# Table of mean nearest-neighbour distance and density for crystals of three elements

This table lists the mean nearest-neighbour distance and density of 7 crystals of three elements, which I calculated with PET-MAD-S 1.6 in UPET 0.3.1. The mean atomic mass follows from the chemical formula alone, so it is not a computed result.

```
crystal             mean nearest-neighbour distance (Å)  density (g/cm³)  mean atomic mass (u)
SrHgCl3 (R3c)                                    2.9037              4.2                    79
Cd3HgO4 (Pm-3m)                                  2.3707              9.4                    75
Nb2VNi (Ama2)                                    2.5128              8.1                    74
Ga2BAs3 (I-4m2)                                  2.2966              5.3                    63
AlAgS2 (P6_3/mmc)                                2.3776              4.2                    50
Rb3Ca2Cl7 (I4/mmm)                               2.8625              2.5                    49
LiMgAs (P4/nmm)                                  2.6233              3.4                    35
```

As a rule, the density is higher where the mean atomic mass is higher, though not in every case. Compare SrHgCl3 with Nb2VNi. With 79 u against 74 u, SrHgCl3 has a higher mean atomic mass, yet its density of 4.2 g/cm³ is lower than the 8.1 g/cm³ of Nb2VNi. Although its atoms are heavier, SrHgCl3 is less dense than Nb2VNi. Its volume per atom is 31.5 Å³, compared with 15.1 Å³ for Nb2VNi. Density is the mean atomic mass over the volume per atom, so the larger volume accounts for the difference.